Elastic constant C44 and maximum zone-centre phonon frequency without LO shift across crystals of space group P4/mmm

The table lists 7 crystals of space group P4/mmm with their elastic constant C44 and maximum zone-centre phonon frequency without LO shift. All values come from PBEsol calculations run in VASP.

| crystal | C44 (GPa) | max. phonon at Γ, no LO shift (cm⁻¹) |
|---|---|---|
| ScH2F | 13 | 1485 |
| Ge4Se3S | 33 | 193 |
| Y3Zn2Ag | 41 | 151 |
| RbHf2GaO6 | 50 | 758 |
| RbHf2AlO6 | 50 | 787 |
| TaRh | 124 | 201 |
| NiMo | 158 | 245 |

Sorting by maximum zone-centre phonon frequency without LO shift does not sort the elastic constant C44. The two look unrelated in this set of crystals. In the table, ScH2F has the highest maximum zone-centre phonon frequency without LO shift. That value is 1485 cm⁻¹. At the other end sits Y3Zn2Ag, with 151 cm⁻¹.